Calculated density and bulk modulus for crystals of three elements

We calculated density and bulk modulus for 14 crystals of three elements. The method was PBEsol and the program was the unnamed code. The results are collected in the table below. Keep in mind that the mean atomic mass is fixed by the formula. It is not an outcome of the calculations.

<table>
<tr><th>crystal</th><th>density (g/cm³)</th><th>mean atomic mass (u)</th><th>bulk modulus (GPa)</th></tr>
<tr><td>CaMg5N4 (C2)</td><td>2.8</td><td>21.8</td><td>105.92</td></tr>
<tr><td>Li2ZnAl (F-43m)</td><td>3.0</td><td>26.6</td><td>49.51</td></tr>
<tr><td>Ge3SnS8 (C2)</td><td>3.3</td><td>49.4</td><td>18.92</td></tr>
<tr><td>HfGeO4 (F-43m)</td><td>3.5</td><td>52.5</td><td>99.07</td></tr>
<tr><td>Sr2Nb2O7 (C2/m)</td><td>4.1</td><td>43.0</td><td>83.42</td></tr>
<tr><td>Mg4NiO5 (C2/m)</td><td>4.2</td><td>23.6</td><td>167.69</td></tr>
<tr><td>MgZnO2 (P-4m2)</td><td>4.3</td><td>30.4</td><td>131.17</td></tr>
<tr><td>Sc2AlN3 (Immm)</td><td>4.3</td><td>26.5</td><td>221.85</td></tr>
<tr><td>Ga3InAs4 (Cm)</td><td>5.4</td><td>78.0</td><td>62.41</td></tr>
<tr><td>NbAlC2 (P-6m2)</td><td>5.6</td><td>36.0</td><td>229.61</td></tr>
<tr><td>Zn2SeO (P-4m2)</td><td>5.8</td><td>56.4</td><td>94.15</td></tr>
<tr><td>SrCuN (P6_3/mmc)</td><td>6.2</td><td>55.1</td><td>96.67</td></tr>
<tr><td>RuOsB4 (Pmm2)</td><td>10.4</td><td>55.8</td><td>317.06</td></tr>
<tr><td>Ta2Nb2C3 (R3m)</td><td>11.4</td><td>83.4</td><td>283.57</td></tr>
</table>

The highest density in this set belongs to Ta2Nb2C3, and the lowest density belongs to CaMg5N4. Their values are 11.4 g/cm³ and 2.8 g/cm³. Compare the columns for density and mean atomic mass. Where the density is higher, the mean atomic mass is mostly higher too. Not every pair fits. Compare Sc2AlN3 (density 4.3 g/cm³, mean atomic mass 26.5 u) with Ge3SnS8 (density 3.3 g/cm³, mean atomic mass 49.4 u). The density is higher for Sc2AlN3, and yet the mean atomic mass is lower. Compare Ge3SnS8 with Sc2AlN3. The atoms of Ge3SnS8 are heavier, but they also occupy more space: 24.570 Å³ against 10.286 Å³. Since density is the mean atomic mass over the volume per atom, Ge3SnS8 ends up less dense.